The table below holds calculated values of density, elastic constant C33 and minimum optical phonon frequency for 10 crystals that contain tungsten. All of them come from r2SCAN runs in the unnamed code.

```
crystal	structure	density (g/cm³)	C33 (GPa)	min. optical phonon at Γ (cm⁻¹)
WSiGe	I4mm	11.073	468.7	184.9
WMo2C3	P-6m2	10.994	926.6	167.3
TaVW2	P4/mmm	15.862	377.6	139.2
TiCo6W	P-6m2	10.886	537.5	131.0
PtWMo2	P4/mmm	15.340	372.0	124.2
Nb2W2C3	I4/mmm	11.675	549.5	93.5
Al6CuW	P4/mmm	5.723	190.0	52.4
Ta2PtW	P4/mmm	18.434	335.4	42.8
Nb5Cr4W	P4/mmm	9.386	369.9	38.4
WO3	P4/nmm	6.904	175.8	-172.4
```

- The elastic constant C33 peaks at 926.6 GPa for WMo2C3 and bottoms out at 175.8 GPa for WO3.
- The table shows a tendency for the minimum optical phonon frequency to increase with the elastic constant C33.
- Nb2W2C3 and TaVW2 go against this tendency: Nb2W2C3 has the higher elastic constant C33 (549.5 GPa against 377.6 GPa), yet its minimum optical phonon frequency is lower (93.5 cm⁻¹ against 139.2 cm⁻¹).
- Nb5Cr4W and Al6CuW form one more exception. Nb5Cr4W has the higher elastic constant C33, 369.9 GPa against 190.0 GPa, but the minimum optical phonon frequency of Nb5Cr4W, at 38.4 cm⁻¹, is lower than the 52.4 cm⁻¹ we find for Al6CuW.

A negative entry in the phonon table marks an imaginary frequency. Such a mode shows that the structure is not stable in this form.